Listed here are 17 crystals that contain tin together with their volume per atom and density. The values were computed with r2SCAN in VASP. Mean atomic masses follow from the formulas alone and are not part of the computed results.

| crystal | structure | volume per atom (Å³) | density (g/cm³) | mean atomic mass (u) |
|---|---|---|---|---|
| Si12GeSn | R3m | 21.25 | 2.950 | 37.74 |
| KSnPBr2 | P-6m2 | 31.98 | 3.620 | 69.72 |
| Si5GeSn2 | P3m1 | 23.85 | 3.921 | 56.31 |
| MgCu2SnS4 | I-4 | 20.56 | 4.021 | 49.79 |
| Be2GeSnAs4 | I-4 | 21.05 | 5.019 | 63.63 |
| SiGe3Sn2 | Cm | 26.07 | 5.132 | 80.57 |
| ZnSnN2 | Ima2 | 16.93 | 5.202 | 53.03 |
| Zn2GeSnAs4 | I-42m | 23.85 | 5.411 | 77.72 |
| Sr2ZrSnO6 | Fm-3m | 13.86 | 5.766 | 48.12 |
| Ag2HgSnSe2S2 | C2 | 26.38 | 5.958 | 94.64 |
| GeSnC4 | P3m1 | 11.12 | 5.959 | 39.90 |
| SrSnO3 | I4/mcm | 13.32 | 6.342 | 50.87 |
| ZrSnO4 | P-4m2 | 11.46 | 6.617 | 45.66 |
| Ba3NbSn2O9 | P-3m1 | 14.65 | 6.699 | 59.09 |
| SnPbTe2 | Pmma | 34.23 | 7.047 | 145.28 |
| ZrSn2Pb3O9 | Amm2 | 14.13 | 8.575 | 72.95 |
| YAuSn | half-Heusler | 25.05 | 8.939 | 134.86 |

A higher mean atomic mass mostly goes together with a larger volume per atom in this table. One departure from this concerns SrSnO3 and Si12GeSn. Although the mean atomic mass of SrSnO3 is higher, at 50.87 u against 37.74 u, its volume per atom is smaller, at 13.32 Å³ against 21.25 Å³.